We begin with a table of 8 crystals of space group Ima2 and their volume per atom, band gap and density. The values come from calculations with PBEsol, carried out in SIESTA 5.4.2.

| crystal | volume per atom (Å³) | band gap (eV) | density (g/cm³) |
|---|---|---|---|
| MgZn2CdO4 | 13.4 | 0.932 | 5.1 |
| MgZn2GeO4 | 13.5 | 1.032 | 4.5 |
| MgSnP2 | 21.1 | 0.000 | 4.0 |
| MgSnAs2 | 22.5 | 0.000 | 5.4 |
| MgSnSb2 | 26.8 | 0.000 | 6.0 |
| AlInSbAs | 28.8 | 0.000 | 4.9 |
| Ba2ZnBiP | 32.1 | 0.421 | 6.0 |
| Ba2ZnBiAs | 33.1 | 0.473 | 6.3 |

If we compare the density with the volume per atom, we see a general tendency for a higher density to come with a larger volume per atom. MgZn2CdO4 and MgSnP2 are one example that goes against this tendency. MgZn2CdO4 has the higher density (5.1 g/cm³ against 4.0 g/cm³), but its volume per atom is smaller: 13.4 Å³ against 21.1 Å³. The density of a crystal follows directly from two quantities: the mean atomic mass, in u, and the volume per atom, in Å³. Their ratio, multiplied by 1.6605, is the density in g/cm³. The series MgSnP2 4.0 g/cm³, MgSnAs2 5.4 g/cm³, MgSnSb2 6.0 g/cm³ differs in a single element, taken further down the same group each time. Along it the density grows at every step. Among the crystals, 5 contain magnesium. Their mean density is 5.0 g/cm³, against 5.7 g/cm³ for the other crystals.